For 13 crystals of three elements, the density and volume per atom were calculated with r2SCAN, using the unnamed plane-wave code. The results are given in the table below. The mean atomic mass is given by the formula of each crystal and does not come from the calculations.

| crystal | density (g/cm³) | mean atomic mass (u) | volume per atom (Å³) |
|---|---|---|---|
| ZnSiN2 (P-6m2) | 5.050 | 30.4 | 9.986 |
| ScNbO4 (P-4m2) | 5.290 | 33.6 | 10.561 |
| HfNbO4 (I4_1/a) | 8.447 | 55.9 | 10.989 |
| Ni6Si2Ge (P-6) | 8.004 | 53.4 | 11.088 |
| MgZn3O4 (Cm) | 5.001 | 35.6 | 11.805 |
| HfCdO3 (R3c) | 8.817 | 67.8 | 12.765 |
| MgVO3 (Cmcm) | 2.953 | 24.6 | 13.863 |
| Ba2Cu3O5 (Cmmm) | 6.062 | 54.5 | 14.937 |
| ZrTaSi (Fmmm) | 9.557 | 100.1 | 17.390 |
| In4CoPd (P4/mmm) | 8.416 | 104.1 | 20.541 |
| Ta2GeSn (P-6m2) | 8.522 | 138.3 | 26.951 |
| SrPb2Cl6 (I4/mmm) | 4.026 | 79.4 | 32.755 |
| Sr2LiPt (Cm) | 4.774 | 94.3 | 32.808 |

Among these crystals, the volume per atom of Sr2LiPt is the largest, at 32.808 Å³. That of ZnSiN2 is the smallest, at 9.986 Å³. As a general tendency, the volume per atom is larger where the mean atomic mass is higher. An exception is found in HfNbO4 and MgVO3: although the mean atomic mass of HfNbO4 is higher (55.9 u against 24.6 u), its volume per atom is smaller than that of MgVO3 (10.989 Å³ against 13.863 Å³). Among the crystals listed, 6 contain oxygen. Their mean volume per atom is 12.487 Å³, compared with 21.646 Å³ for the rest.